### Calculated minimum direct gaps of crystals that contain aluminium

Using SIESTA with revPBE, we computed the minimum direct gaps of 9 crystals that contain aluminium, and the table reports the results. All structures used here were relaxed beforehand with LDA. The mean atomic mass needs no calculation, since it follows from the chemical formula alone.

\begin{tabular}{lrr}
\hline
crystal & mean atomic mass (u) & minimum direct gap (eV) \\
\hline
ScAlO3 (R32) & 24 & 4.6 \\
Mg2Sc2AlGaO8 (Pm) & 26 & 4.0 \\
AlGaO3 (R32) & 29 & 4.6 \\
Al2GaInO6 (P-3m1) & 33 & 3.1 \\
AlInO3 (R32) & 38 & 3.1 \\
Al2GaInS6 (R3) & 43 & 2.1 \\
AlGa4P5 (R3m) & 46 & 2.0 \\
LuAlO3 (R32) & 50 & 4.5 \\
Al2Ga2InAs5 (R3m) & 68 & 0.6 \\
\hline
\end{tabular}

Crystals with a larger minimum direct gap tend to have a lower mean atomic mass, although the trend is not strict. An example that departs from the trend is LuAlO3. Its minimum direct gap of 4.5 eV lies above the 3.1 eV of Al2GaInO6, yet its mean atomic mass is higher: 50 u against 33 u. Averaged over the 6 crystals that contain oxygen, the minimum direct gap is 4.0 eV. For the remaining crystals, the average is 1.6 eV.